Calculations with PET-MAD-S 1.6 in UPET 0.3.1 were carried out for 11 crystals of space group F-43m that contain cadmium. The table lists the resulting maximum zone-centre phonon frequency without LO shift, elastic constant C44 and lattice parameter a.

| crystal | max. phonon at Γ, no LO shift (cm⁻¹) | C44 (GPa) | a (Å) |
|---|---|---|---|
| BaLaCd4 | 141 | 19.56 | 8.701 |
| KLaCd4 | 149 | 20.49 | 8.606 |
| SrLaCd4 | 155 | 29.75 | 8.578 |
| CaLaCd4 | 173 | 37.44 | 8.463 |
| Mg2TlCd | 187 | 4.14 | 7.219 |
| LiIn2Cd | 199 | 1.46 | 7.098 |
| Na2CdGe | 194 | 24.08 | 6.976 |
| Na2CdSi | 217 | 19.67 | 6.890 |
| LiCdAuSn | 256 | 27.62 | 6.726 |
| LiCdPdSn | 310 | 53.97 | 6.541 |
| LiCdPtSn | 305 | 60.99 | 6.516 |

Crystals with a higher maximum zone-centre phonon frequency without LO shift generally had a smaller lattice parameter a. LiIn2Cd and Na2CdGe went against this trend. LiIn2Cd had the higher maximum zone-centre phonon frequency without LO shift of the two (199 cm⁻¹ against 194 cm⁻¹), yet its lattice parameter a was larger: 7.098 Å against 6.976 Å. The mean maximum zone-centre phonon frequency without LO shift was 290 cm⁻¹ among the 3 crystals that contain tin and 177 cm⁻¹ among the rest.